## Calculated density of states near the Fermi level and Fermi velocity for crystals that contain hafnium

The table lists the density of states near the Fermi level and Fermi velocity of 10 crystals that contain hafnium, calculated with PBEsol in Elk. These calculations started from structures that had already been relaxed with PBE.

```
crystal    structure  DOS within 0.2 eV of the Fermi level (states/eV per atom)  mean Fermi velocity (×10⁵ m/s)
HfWN2          P-6m2                                                       0.30                            2.70
HfTaC           P3m1                                                       0.96                            2.94
HfN          WC type                                                       0.79                            3.38
HfTaN2         P-3m1                                                       0.42                            4.81
HfSi            Cmmm                                                       0.47                            4.97
HfN        NiAs type                                                       0.27                            5.18
HfTaC2          R-3m                                                       0.29                            7.30
HfN      zinc blende                                                       0.33                            7.34
HfAs       rock salt                                                       0.47                            8.11
HfP        rock salt                                                       0.42                            8.70
```

Of all entries, the density of states near the Fermi level of HfTaC was highest (0.96 states/eV per atom), and that of HfN (NiAs type) was lowest (0.27 states/eV per atom). The Fermi velocity showed no clear dependence on density of states near the Fermi level across the table.